Films that contain copper compared by band gap and mean nearest-neighbour distance

Here we look at 11 films that contain copper. For each one, the band gap and mean nearest-neighbour distance were computed with r2SCAN+D3(BJ)-ATM, using the unnamed plane-wave code, and the results are collected in the table.

| crystal | crystal structure | film | band gap (eV) | mean nearest-neighbour distance (Å) |
|---|---|---|---|---|
| Cu2Ag3(101) | P4/nmm | 11.2 Å | 0.000 | 2.6317 |
| CuPd3Sn4(10-10) | P-3m1 | 7.1 Å | 0.000 | 2.6175 |
| ThCu2Si2(100) | I4/mmm | 4.1 Å | 0.000 | 2.4832 |
| SrCu2S2(100) | I4/mmm | 11.2 Å | 0.566 | 2.3962 |
| AlCuSe2(110) | I-42d | 4.0 Å | 2.942 | 2.3363 |
| Sr2ZnCu2S2O2(100) | I4/mmm | 6.0 Å | 0.742 | 2.2396 |
| CuBSe2(110) | I-42d | 3.7 Å | 2.165 | 2.0538 |
| ScIn2Cu3O6(010) | C2/m | 9.8 Å | 0.865 | 1.8888 |
| GaCuO2(10-10) | P6_3/mmc | 12.7 Å | 1.003 | 1.8723 |
| CuScO2(11-20) | R-3m | 6.4 Å | 2.522 | 1.8614 |
| AlGaCu2O4(11-20) | P-3m1 | 7.4 Å | 1.246 | 1.8369 |

There is a tendency here, though not a strict law. A larger band gap generally goes with a smaller mean nearest-neighbour distance. The trend breaks for AlCuSe2(110) and GaCuO2(10-10): AlCuSe2(110) has a larger band gap (2.942 eV, against 1.003 eV for GaCuO2(10-10)), but the mean nearest-neighbour distance of AlCuSe2(110) is larger, at 2.3363 Å against 1.8723 Å.